Values of mean nearest-neighbour distance, density and effective electron mass are given for 7 crystals of space group P4_2/nmc. All were calculated with r2SCAN in VASP 6.6.1.

| crystal | mean nearest-neighbour distance (Å) | density (g/cm³) | electron mass (mₑ) |
|---|---|---|---|
| TiO2 | 1.8927 | 4.499 | 0.79 |
| SnO2 | 2.0245 | 7.295 | 0.18 |
| HfO2 | 2.0520 | 10.661 | 0.86 |
| ZrO2 | 2.0779 | 6.035 | 0.83 |
| Sn2OF2 | 2.2281 | 5.625 | 0.54 |
| Zn3P2 | 2.3421 | 4.693 | 0.18 |
| Pb2OF2 | 2.3480 | 8.285 | 0.50 |

- The density is highest for HfO2 (10.661 g/cm³) and lowest for TiO2 (4.499 g/cm³).
- No clear relation between density and effective electron mass is seen in this table.
- Along the series TiO2 4.499 g/cm³, ZrO2 6.035 g/cm³, HfO2 10.661 g/cm³, the density increases at each step down the group.